**Gap between filled and empty levels and maximum atomic spin moment for a set of point defects in crystals that contain bismuth**

Calculations with VASP at the PBE level furnish the gap between filled and empty levels and maximum atomic spin moment of the 11 point defects in crystals that contain bismuth collected in the following table.

```
crystal,crystal structure,defect,gap between filled and empty levels (eV),max. spin moment of an atom (μB)
InBiSe3,–,"Ca-doped, sheet, cell of 35 atoms",0.00,0.0
Li2NbBiO6,R-3,"Zr-doped, cell of 40 atoms",0.00,0.1
GeBi2Te4,–,"Sb-doped, sheet, cell of 28 atoms",0.00,0.1
BiTeI,–,"25% Si, sheet",0.17,0.2
NaTi2BiO6,C2/m,"N-doped, cell of 30 atoms",0.04,0.2
AlBi3O6,R3,"Sn-doped, cell of 30 atoms",0.39,0.3
NbBiO4,Pnna,"Cl-doped, cell of 48 atoms",0.08,0.3
CrBiO3,R32,"O vacancy (6-fold site), cell of 29 atoms",0.02,3.4
AlFe2BiO6,R3,"Bi vacancy, cell of 39 atoms",0.00,3.7
ScFeBi2O6,R3,"Mn-doped, cell of 40 atoms",0.25,4.0
MnBi2Te2Se2,–,"Ge-doped, sheet, cell of 28 atoms",0.00,4.1
```

The maximum atomic spin moment does not appear to follow the gap between filled and empty levels in any consistent way here.